The table below lists the band gaps of 9 crystals that contain selenium, as calculated with G0W0@PBE in ABINIT. The structures used here had previously been relaxed with r2SCAN. No calculation was needed for the mean atomic mass, which was derived from the formula of each crystal.

```
crystal       structure  band gap (eV)  mean atomic mass (u)
MgSnTeSe           P3m1            0.5                 87.40
BeCdSeS            Pmm2            2.6                 58.11
Ba3SeO2           P-3m1            2.7                 87.16
Li2Se      antifluorite            4.4                 30.95
MgCdSeS            Pmm2            2.7                 61.94
Rb2Li2SeS          P4mm            4.1                 49.31
BeSe        zinc blende            3.9                 43.99
SrMgSe2          P4/mmm            1.7                 67.47
Ca2SeS            P-4m2            4.5                 47.80
```

Of the crystals in the table, Ca2SeS had the largest band gap, at 4.5 eV, and MgSnTeSe the smallest, at 0.5 eV. The band gap and the mean atomic mass generally moved in opposite directions: a larger band gap mostly went with a lower mean atomic mass.

One exception was Ba3SeO2, whose band gap of 2.7 eV was larger than the 2.6 eV of BeCdSeS, while its mean atomic mass, 87.16 u, was higher than that of BeCdSeS, 58.11 u. Averaged over the 3 crystals that contain magnesium, the band gap was 1.6 eV, and over the remaining ones 3.7 eV.